The table below gives the electron affinity, ionisation energy and minimum direct gap of 10 films that contain phosphorus, calculated with WC in SIESTA. All geometries had been relaxed with r2SCAN prior to the calculations reported here.

| crystal | crystal structure | film | electron affinity (eV) | ionisation energy (eV) | minimum direct gap (eV) |
|---|---|---|---|---|---|
| K4HgP2(11-20) | R-3m | 8.4 Å | 1.6 | 2.1 | 0.4 |
| In5As4P(11-20) | R3m | 4.3 Å | 3.5 | 5.2 | 1.9 |
| ZnIn4P4S(11-20) | R3m | 4.1 Å | 3.6 | 5.4 | 1.9 |
| Al3AsPN(11-20) | P3m1 | 3.7 Å | 3.7 | 5.4 | 1.7 |
| In3SbAsP(010) | Cm | 8.9 Å | 3.7 | 4.8 | 1.1 |
| Ga5As3P2(100) | Imm2 | 7.9 Å | 3.9 | 5.0 | 1.1 |
| Al3GaIn2As3P3(010) | Cm | 12.1 Å | 4.0 | 5.1 | 1.4 |
| ZnSnAsP(010) | Cc | 4.1 Å | 4.2 | 5.2 | 1.3 |
| In5Sb2AsP2(11-20) | R3m | 6.5 Å | 4.4 | 4.9 | 0.6 |
| In2AsP(11-20) | R3m | 6.3 Å | 4.4 | 5.0 | 0.9 |

Crystals with a higher ionisation energy tend to have a larger minimum direct gap as well. One exception is Al3AsPN(11-20). Its ionisation energy of 5.4 eV is higher than the 5.2 eV of In5As4P(11-20), but its minimum direct gap, 1.7 eV, is smaller than that of In5As4P(11-20), 1.9 eV.